Shear moduli of crystals of 5 elements

Logged here are 9 crystals of 5 elements with their shear moduli, computed at the r2SCAN level using the unnamed code. The mean atomic mass is not a calculated result. It follows directly from the formula.

```
crystal                shear modulus (GPa)  mean atomic mass (u)
BaSr2MgGe2O8 (P-3m1)                    61                 43.58
Ba2Fe2H2Se2O (I4/mmm)                   33                 62.48
Ga2InB3P3N3 (P31m)                     110                 35.14
MgScGaSnN4 (Pm)                         63                 39.22
Ga4Cu2P2Se3S (C2)                       40                 61.41
MgAg2SnTe3S (Cc)                        13                 96.70
Al2Ga2Sb2PN (P2)                        35                 60.24
Ga2CuAgTe2Se2 (C2)                      23                 90.50
Sc3AlGaInN6 (Cm)                       131                 35.87
```

The highest shear modulus in the table belongs to Sc3AlGaInN6 (131 GPa), and the lowest to MgAg2SnTe3S (13 GPa). By and large, the shear modulus falls as the mean atomic mass rises. Crystals whose mean atomic mass is higher tend to have a shear modulus that is lower. It does not hold for Ga4Cu2P2Se3S against Al2Ga2Sb2PN: mean atomic mass 61.41 u against 60.24 u, but shear modulus 40 GPa against 35 GPa, so the shear modulus of Ga4Cu2P2Se3S is higher. Splitting the table, the 4 crystals that contain nitrogen average 85 GPa in shear modulus, and the rest average 34 GPa.